For 11 crystals of space group P-43m, the band gap and mean nearest-neighbour distance were calculated with Quantum ESPRESSO 7.5 at the LDA level. The results are given in the table. With LDA, band gaps are generally obtained smaller than the measured values.

```
crystal   band gap (eV)  mean nearest-neighbour distance (Å)
Si4GeC3             0.0                               1.9763
Ga4As3P             0.8                               2.3821
Si7Ge               0.3                               2.3422
Mn4N                0.0                               1.7705
AlB3P4              0.8                               2.0366
Al3InSb4            0.9                               2.6646
Cd3HgS4             0.5                               2.5001
Al4AsN3             0.0                               1.9958
Ga4AsP3             1.1                               2.3501
Ti3NbC4             0.0                               2.0238
Ti3SnC4             1.2                               2.0365
```

Averaged over the 3 crystals that contain phosphorus, the band gap is 0.9 eV. For the remaining crystals, the average is 0.4 eV. Where the band gap is larger, the mean nearest-neighbour distance is mostly larger too. Ti3SnC4 goes against this: its band gap is larger than that of Cd3HgS4 (1.2 eV against 0.5 eV), yet its mean nearest-neighbour distance is smaller (2.0365 Å against 2.5001 Å).